**The lattice parameter c and mean nearest-neighbour distance of some crystals of space group Ccce**

For 9 crystals of space group Ccce, we worked out the lattice parameter c and mean nearest-neighbour distance. The method was LDA, and the program was VASP 6.6.1. The table shows the values. The mean atomic mass is fixed by the formula. The calculations do not change it.

```
crystal  c (Å)  mean nearest-neighbour distance (Å)  mean atomic mass (u)
InSn4    6.791                               2.9548                   118
PtPb4    6.623                               2.8526                   205
AuSn4    6.395                               2.8377                   134
PtSb4    6.408                               2.7920                   136
PtSn4    6.343                               2.7719                   134
PdSn4    6.306                               2.7641                   116
Cd4Pt    6.023                               2.6999                   129
Al4Pt    5.425                               2.5165                    61
PtSi4    5.538                               2.4365                    61
```

In most cases, a larger mean nearest-neighbour distance goes with a larger lattice parameter c. There may be exceptions. The trend does not hold for AuSn4 and PtSb4. AuSn4 has a mean nearest-neighbour distance of 2.8377 Å and PtSb4 one of 2.7920 Å. Still, the lattice parameter c of AuSn4 is smaller: 6.395 Å against 6.408 Å.